For 10 crystals of the CsCl type, the mean nearest-neighbour distance and density are given in the following table. The values were obtained from calculations with PBEsol in VASP. The mean atomic mass in the table is not a result of the calculations. It follows directly from the formula.

| crystal | mean nearest-neighbour distance (Å) | mean atomic mass (u) | density (g/cm³) |
|---|---|---|---|
| KLi | 3.868 | 23 | 0.858 |
| MgTi | 2.879 | 36 | 3.261 |
| CeMg | 3.252 | 82 | 5.157 |
| GaSb | 3.066 | 96 | 7.165 |
| PbSe | 3.210 | 143 | 9.327 |
| AgPb | 3.097 | 158 | 11.434 |
| TaAg | 2.818 | 144 | 13.915 |
| AuMo | 2.764 | 146 | 14.966 |
| AgAu | 2.798 | 152 | 15.003 |
| GaIr | 2.617 | 131 | 15.771 |

- In general, the mean nearest-neighbour distance tends to be smaller where the density is higher. This is a tendency, not a strict rule.
- The trend does not hold everywhere. Compared with MgTi, PbSe has a higher density (9.327 g/cm³ against 3.261 g/cm³), but its mean nearest-neighbour distance is larger (3.210 Å against 2.879 Å).
- The largest mean nearest-neighbour distance in the table is found for KLi (3.868 Å), and the smallest mean nearest-neighbour distance for GaIr (2.617 Å).